## Maximum zone-centre phonon frequency without LO shift, bulk modulus and static permittivity of crystals of space group P2: Calculated Values

Calculated with PBEsol in the unnamed code, the maximum zone-centre phonon frequency without LO shift, bulk modulus and static permittivity of 6 crystals of space group P2 are collected in the table below.

```
crystal    max. phonon at Γ, no LO shift (cm⁻¹)  bulk modulus (GPa)  static relative permittivity
HfSiO4                                  1067.89                40.4                          6.06
Sc2TaNbO8                                812.47               179.5                         25.12
TaNbBi2O8                                744.05               130.4                         46.30
TaNbGa2O8                                814.31               208.2                         24.40
TaNbIn2O8                                796.17               177.2                         19.49
ZrSiO4                                  1064.58                37.9                          6.59
```

In most pairs, the crystal with the higher maximum zone-centre phonon frequency without LO shift has the lower static permittivity. Sc2TaNbO8 and TaNbIn2O8 run against this tendency: Sc2TaNbO8 has the higher maximum zone-centre phonon frequency without LO shift (812.47 cm⁻¹ against 796.17 cm⁻¹), yet its static permittivity is higher, 25.12 against 19.49. The maximum zone-centre phonon frequency without LO shift ranges from 744.05 cm⁻¹ for TaNbBi2O8 to 1067.89 cm⁻¹ for HfSiO4.